Calculations with BLYP+D3(BJ) in the unnamed plane-wave code gave density and lattice parameter a for 7 crystals of the CsCl type. The table collects the results. The column of mean atomic mass needs no calculation. The formula fixes it.

| crystal | density (g/cm³) | mean atomic mass (u) | a (Å) |
|---|---|---|---|
| AlNi | 6.2 | 42.84 | 2.835 |
| TiNi | 6.9 | 53.28 | 2.945 |
| TiCo | 7.1 | 53.40 | 2.918 |
| TiPd | 8.5 | 77.14 | 3.113 |
| AlIr | 13.8 | 109.60 | 2.978 |
| HfPd | 13.3 | 142.46 | 3.288 |
| PbTe | 8.2 | 167.40 | 4.078 |

Crystals with a larger lattice parameter a mostly have a higher mean atomic mass as well. The rule has exceptions. Compare TiNi with TiCo. The lattice parameter a of TiNi is larger: 2.945 Å against 2.918 Å. The mean atomic mass of TiNi is lower: 53.28 u against 53.40 u.

The lattice parameter a is largest for PbTe (4.078 Å). It is smallest for AlNi (2.835 Å). For TiNi the lattice parameter a is 2.945 Å, close to the 2.978 Å of AlIr. The mean atomic mass of TiNi, 53.28 u, differs clearly from the 109.60 u of AlIr.